The table below gives the density of states near the Fermi level, outward shift of the neighbours and defect formation energy of 13 point defects in crystals that contain sulfur, calculated with PBE+D3(BJ) in the unnamed code.

| crystal | crystal structure | defect | DOS within 0.4 eV of the Fermi level (states/eV per atom) | mean outward shift of neighbours (Å) | defect formation energy (eV) |
|---|---|---|---|---|---|
| NbMoS4 | P-6m2 | S vacancy (next to 3 Nb), cell of 23 atoms | 0.27 | 0.13 | 2.785 |
| VMoS4 | P-3m1 | S vacancy (site 4 of 4), cell of 47 atoms | 0.31 | -0.02 | 3.326 |
| NbWSe2S2 | P3m1 | Se vacancy (next to 3 W), cell of 23 atoms | 0.45 | -0.06 | 3.407 |
| HfTeS | P3m1 | Te-on-S antisite (site 3 of 4), cell of 36 atoms | 0.26 | 0.13 | 1.454 |
| PtTeS | P-3m1 | S-on-Te antisite, cell of 24 atoms | 0.38 | -0.07 | -0.125 |
| VWS4 | P-6m2 | V-on-W antisite, cell of 24 atoms | 0.41 | -0.05 | -0.009 |
| TiNbS4 | P-6m2 | Ti-on-Nb antisite, cell of 24 atoms | 0.51 | -0.02 | -0.124 |
| Ta3NbSeS7 | P3m1 | S vacancy (site 5 of 7), cell of 35 atoms | 0.59 | 0.24 | 3.013 |
| Hf2TeSe2S | Pm | Hf vacancy (next to 2 S, 3 Se and 1 Te), cell of 23 atoms | 0.30 | 0.06 | 5.927 |
| GeSeS | P-3m1 | Se vacancy, cell of 53 atoms | 0.20 | 0.23 | 0.499 |
| HfNbS4 | P-3m1 | S vacancy (next to 3 Nb), cell of 23 atoms | 0.32 | 0.33 | 2.704 |
| TiPtS4 | P-3m1 | Ti-on-S antisite (next to 3 Ti), cell of 24 atoms | 0.57 | 0.05 | 3.108 |
| ScVSe2S2 | P3m1 | S vacancy (next to 3 Sc), cell of 23 atoms | 0.44 | 0.19 | 1.502 |

The density of states near the Fermi level ranges from 0.20 states/eV per atom for the Se vacancy in GeSeS to 0.59 states/eV per atom for the S vacancy in Ta3NbSeS7. Within this set of crystals, the density of states near the Fermi level cannot be read off from the outward shift of the neighbours. The defects are neutral, and their energies are for atoms exchanged with the pure elements.